For 13 crystals that contain aluminium, the minimum direct gaps given below were calculated with HSE06 using the unnamed plane-wave code. Each crystal structure had been relaxed with r2SCAN beforehand. Unlike the other columns, the mean atomic mass comes directly from the formula, not from the calculations.

```
crystal,structure,minimum direct gap (eV),mean atomic mass (u)
AlAgHg2Se4,I-42m,0.958,106
AlIn4As2P3,R3m,1.146,73
AlInAsP,R3m,1.560,62
Ga3AlAs4,Amm2,1.577,67
Al2Ru,Fddd,1.720,52
Al3In2As2P3,R3m,1.833,55
Y7AlN8,Cm,2.430,48
AlP,P4_2/mnm,2.582,29
AlGaCu2S4,I-4,2.606,44
ScAlInN3,P3m1,2.966,38
AlCuO2,P6_3/mmc,3.940,31
AlAgSiS4,I-4,4.265,42
YAl2InO6,Cm,4.417,35
```

Of all entries, YAl2InO6 has the largest minimum direct gap (4.417 eV) and AlAgHg2Se4 has the smallest (0.958 eV). The minimum direct gap and the mean atomic mass tend to move in opposite directions: a larger minimum direct gap usually means a lower mean atomic mass.

The tendency does not hold for AlAgSiS4 and AlP. Although AlAgSiS4 has the larger minimum direct gap, 4.265 eV compared with 2.582 eV, its mean atomic mass of 42 u is higher than the 29 u of AlP. A mean minimum direct gap of 1.529 eV holds for the 4 crystals that contain arsenic, against 2.876 eV for the rest.